Calculations with PBE in VASP 6.6.1 give the change in volume per atom, maximum gap near the Fermi level and distance to the site's neighbours listed below for 11 aluminium-doped crystals that contain nitrogen.

```json
[
  {"crystal": "Sc5In3N8", "crystal structure": "Cm", "defect": "Al-doped, cell of 32 atoms", "change in volume (%)": -2.2, "max. gap near the Fermi level (eV)": 1.05, "mean distance to neighbours (Å)": 2.1766},
  {"crystal": "Mg4Si3SnN8", "crystal structure": "C2", "defect": "Al-doped, cell of 32 atoms", "change in volume (%)": 1.5, "max. gap near the Fermi level (eV)": 2.65, "mean distance to neighbours (Å)": 1.9185},
  {"crystal": "Si5GeN8", "crystal structure": "R-3m", "defect": "Al-doped, cell of 56 atoms", "change in volume (%)": -0.3, "max. gap near the Fermi level (eV)": 2.76, "mean distance to neighbours (Å)": 1.9646},
  {"crystal": "BN", "crystal structure": "zinc blende", "defect": "Al-doped, cell of 54 atoms", "change in volume (%)": 2.7, "max. gap near the Fermi level (eV)": 4.27, "mean distance to neighbours (Å)": 1.7572},
  {"crystal": "Hf3Ge3N8", "crystal structure": "P-6", "defect": "Al-doped, cell of 28 atoms", "change in volume (%)": 0.2, "max. gap near the Fermi level (eV)": 1.53, "mean distance to neighbours (Å)": 1.9114},
  {"crystal": "Ga3InN4", "crystal structure": "P3m1", "defect": "Al-doped, cell of 32 atoms", "change in volume (%)": -0.6, "max. gap near the Fermi level (eV)": 0.64, "mean distance to neighbours (Å)": 1.9429},
  {"crystal": "YSc2In2N5", "crystal structure": "R-3m", "defect": "Al-doped, cell of 30 atoms", "change in volume (%)": -2.3, "max. gap near the Fermi level (eV)": 1.27, "mean distance to neighbours (Å)": 2.1958},
  {"crystal": "Ge3N4", "crystal structure": "I-43d", "defect": "Al-doped, cell of 28 atoms", "change in volume (%)": 0.2, "max. gap near the Fermi level (eV)": 1.61, "mean distance to neighbours (Å)": 1.8749},
  {"crystal": "Ge2SiN4", "crystal structure": "I-42d", "defect": "Al-doped, cell of 28 atoms", "change in volume (%)": 0.2, "max. gap near the Fermi level (eV)": 2.34, "mean distance to neighbours (Å)": 1.8769},
  {"crystal": "Sc2InN3", "crystal structure": "P-3m1", "defect": "Al-doped, cell of 36 atoms", "change in volume (%)": -2.0, "max. gap near the Fermi level (eV)": 0.52, "mean distance to neighbours (Å)": 2.1590},
  {"crystal": "Zn3Si2GeN6", "crystal structure": "P31m", "defect": "Al-doped, cell of 36 atoms", "change in volume (%)": 0.2, "max. gap near the Fermi level (eV)": 0.20, "mean distance to neighbours (Å)": 1.9343}
]
```

Crystals with a larger change in volume per atom tend to have a smaller distance to the site's neighbours. An exception is found in Al-doped Mg4Si3SnN8 and Al-doped Ge3N4: although the change in volume per atom of Al-doped Mg4Si3SnN8 is larger (1.5 % against 0.2 %), its distance to the site's neighbours is larger than that of Al-doped Ge3N4 (1.9185 Å against 1.8749 Å).